This table gathers the net spin moment per atom and degree of spin polarisation near the Fermi level of 8 crystals that contain cobalt, all computed at the PBEsol level with FLEUR.

| crystal | net moment per atom (μB) | degree of spin polarisation (%) |
|---|---|---|
| InCo2Ge (Heusler) | 0.32 | 17 |
| HfCoSi (half-Heusler) | 0.26 | 25 |
| MnCoSn2 (Heusler) | 0.70 | 58 |
| Co3Mo (P6_3/mmc) | 0.19 | 0 |
| Fe4Co3Ni (Cmmm) | 2.10 | 71 |
| Mn4Co3Ni (P4/mmm) | 2.07 | 60 |
| MnCoPt6 (R-3m) | 0.77 | 27 |
| Co3Ge2 (P-6m2) | 0.38 | 31 |

Read row by row, the table suggests that the net spin moment per atom mostly follows the degree of spin polarisation near the Fermi level upward. One departure from the rule concerns HfCoSi and InCo2Ge. Although HfCoSi has the higher degree of spin polarisation near the Fermi level (25 %, compared with 17 %), its net spin moment per atom of 0.26 μB is smaller than the 0.32 μB of InCo2Ge. The net spin moment per atom ranges from 0.19 μB for Co3Mo to 2.10 μB for Fe4Co3Ni.